# Calculated distance to the site's neighbours, change in volume per atom and maximum gap near the Fermi level across gallium-doped crystals

The unnamed code was used to compute the distance to the site's neighbours, change in volume per atom and maximum gap near the Fermi level of 8 gallium-doped crystals with rVV10. The table collects the results.

| crystal | crystal structure | defect | mean distance to neighbours (Å) | change in volume (%) | max. gap near the Fermi level (eV) |
|---|---|---|---|---|---|
| Ge2Sb2Te5 | P-3m1 | Ga-doped, cell of 36 atoms | 3.0790 | -0.45 | 0.28 |
| Sc2Ge2Te5 | P-3m1 | Ga-doped, cell of 36 atoms | 3.0627 | -0.22 | 0.51 |
| MoSe2 | P6_3/mmc | Ga-doped, cell of 24 atoms | 2.6254 | 2.10 | 0.40 |
| CdSn5S6 | Pm | Ga-doped, cell of 24 atoms | 2.6002 | -2.35 | 0.33 |
| HfS2 | CdI2 type | Ga-doped, cell of 27 atoms | 2.5363 | -1.70 | 0.48 |
| MoS2 | P6_3/mmc | Ga-doped, cell of 24 atoms | 2.4830 | 1.72 | 0.52 |
| SiS2 | Ibam | Ga-doped, cell of 36 atoms | 2.3109 | -0.12 | 2.39 |
| HgO | Pnma | Ga-doped, cell of 32 atoms | 1.8814 | -2.40 | 0.69 |

Crystals with a larger distance to the site's neighbours mostly have a smaller maximum gap near the Fermi level. The rule is not strict, though. Ga-doped Sc2Ge2Te5 and Ga-doped CdSn5S6 go against the trend. The distance to the site's neighbours is 3.0627 Å for Ga-doped Sc2Ge2Te5 and 2.6002 Å for Ga-doped CdSn5S6. But the maximum gap near the Fermi level is 0.51 eV for Ga-doped Sc2Ge2Te5 and 0.33 eV for Ga-doped CdSn5S6, so it is larger for Ga-doped Sc2Ge2Te5. At the top for distance to the site's neighbours stands Ga-doped Ge2Sb2Te5, with 3.0790 Å. At the bottom stands Ga-doped HgO, with 1.8814 Å.